Calculated bulk moduli for crystals of two elements

The table lists bulk moduli for 13 crystals of two elements, calculated with PBEsol in the unnamed plane-wave code. Mean atomic mass needs no calculation. The formula fixes it.

| crystal | mean atomic mass (u) | bulk modulus (GPa) |
|---|---|---|
| CeIn3 (Pm-3m) | 121.1 | 64 |
| GdAg2 (I4/mmm) | 124.3 | 82 |
| LuSi (Cmcm) | 101.5 | 103 |
| Ti2Cu (I4/mmm) | 53.1 | 137 |
| PtAl2 (fluorite) | 83.0 | 139 |
| GePd (Pnma) | 89.5 | 145 |
| Cu3Si (I4/mmm) | 54.7 | 168 |
| YB6 (CaB6 type) | 22.0 | 177 |
| Cu3Pd (Pm-3m) | 74.3 | 178 |
| Ni3C (R-3c) | 47.0 | 226 |
| HfB2 (AlB2 type) | 66.7 | 261 |
| MoPt (Pmma) | 145.5 | 305 |
| TaRu3 (Pm-3m) | 121.0 | 305 |

Similar mean atomic mass does not mean similar bulk modulus: CeIn3 and TaRu3 have 121.1 u and 121.0 u, yet 64 GPa and 305 GPa. Mean atomic mass and bulk modulus look unrelated across these entries.